Below you will find 9 crystals with the fluorite structure, together with their Fermi velocity and lattice parameter a. These numbers were calculated using CP2K 2026.2 and PBEsol.

| crystal | mean Fermi velocity (×10⁵ m/s) | a (Å) |
|---|---|---|
| CaSi2 | 6.0 | 6.541 |
| NiSi2 | 6.7 | 5.394 |
| AuSb2 | 11.3 | 6.842 |
| IrO2 | 4.7 | 4.894 |
| TiAl2 | 4.1 | 6.172 |
| TiH2 | 2.0 | 4.386 |
| VO2 | 1.5 | 4.701 |
| NbO2 | 1.9 | 4.968 |
| ScH2 | 5.8 | 4.719 |

Of the crystals in the table, AuSb2 has the largest lattice parameter a, at 6.842 Å, and TiH2 has the smallest, at 4.386 Å. Broadly speaking, where the lattice parameter a is larger, the Fermi velocity is higher as well. Compared with ScH2, TiAl2 has the larger lattice parameter a (6.172 Å against 4.719 Å), yet its Fermi velocity of 4.1 ×10⁵ m/s is lower than the 5.8 ×10⁵ m/s of ScH2. Two crystals can share nearly the same lattice parameter a and still differ in Fermi velocity: VO2 has 4.701 Å and 1.5 ×10⁵ m/s, while ScH2 has 4.719 Å and 5.8 ×10⁵ m/s. The mean lattice parameter a is 4.854 Å for the 3 crystals that contain oxygen, and 5.676 Å for those that do not.